The minimum optical phonon frequency, formation energy, elastic constant C44 and Debye temperature of 8 crystals of space group P-43m were obtained from PET-OMat-S calculations performed with UPET and are collected in the table.

| crystal | min. optical phonon at Γ (cm⁻¹) | formation energy (eV/atom) | C44 (GPa) | elastic Debye temperature (K) |
|---|---|---|---|---|
| Ge5C3 | 135.7 | 0.5727 | 106.8 | 533.96 |
| TaSi3Ge4 | 77.8 | 0.3954 | 32.2 | 272.47 |
| Si5Sn3 | 67.4 | 0.1478 | 47.0 | 344.31 |
| Mg3Cu3As4 | 41.0 | -0.1414 | 16.9 | 235.83 |
| Mg3Cu3P4 | 71.7 | -0.1918 | 23.2 | 328.52 |
| Mg4VN4 | 165.9 | -0.3947 | 70.3 | 712.51 |
| Li3NbS4 | 95.5 | -1.1534 | 3.4 | 204.26 |
| Na3CaYSe4 | 43.2 | -1.2878 | 9.3 | 188.68 |

Where the formation energy is higher, the elastic constant C44 is mostly higher too. A departure from this tendency is seen for TaSi3Ge4 and Mg4VN4. Although the formation energy of TaSi3Ge4 (0.3954 eV/atom) is higher than that of Mg4VN4 (-0.3947 eV/atom), its elastic constant C44 is lower, at 32.2 GPa against 70.3 GPa. The highest formation energy in the table is found for Ge5C3 (0.5727 eV/atom), and the lowest for Na3CaYSe4 (-1.2878 eV/atom).